The ionisation energy, band gap and electron affinity shown below for 7 films with (001) faces that contain silicon were calculated with LDA, with every run done in CP2K 2026.2.

```
crystal,crystal structure,film,ionisation energy (eV),band gap (eV),electron affinity (eV)
Zr3Si3Se4O8(001),–,"8 Å, Se at the surface",4.856,0.3,4.522
SiGe(001),Pmma,"5.5 Å, H-capped",5.045,1.9,3.149
Si(001),diamond,"10.9 Å, H-capped",5.056,1.1,3.928
Zr3Si3S4O8(001),–,"8 Å, S at the surface",6.098,1.3,4.843
MgSiO3(001),Pnma,4.7 Å,6.361,3.4,2.952
SiGeO4(001),P2_1/c,9.3 Å,7.458,2.6,4.902
ZrSiO4(001),–,"8 Å, O at the surface",7.721,4.0,3.713
```

ZrSiO4(001) has the highest ionisation energy in the set, at 7.721 eV, while the lowest ionisation energy belongs to Zr3Si3Se4O8(001), at 4.856 eV. In this set, a larger band gap generally comes with a higher ionisation energy, although the relation is not strict. Compare SiGe(001) and Si(001). The band gap of SiGe(001) (1.9 eV) is larger than that of Si(001) (1.1 eV), but the ionisation energy of SiGe(001) (5.045 eV) is lower than that of Si(001) (5.056 eV).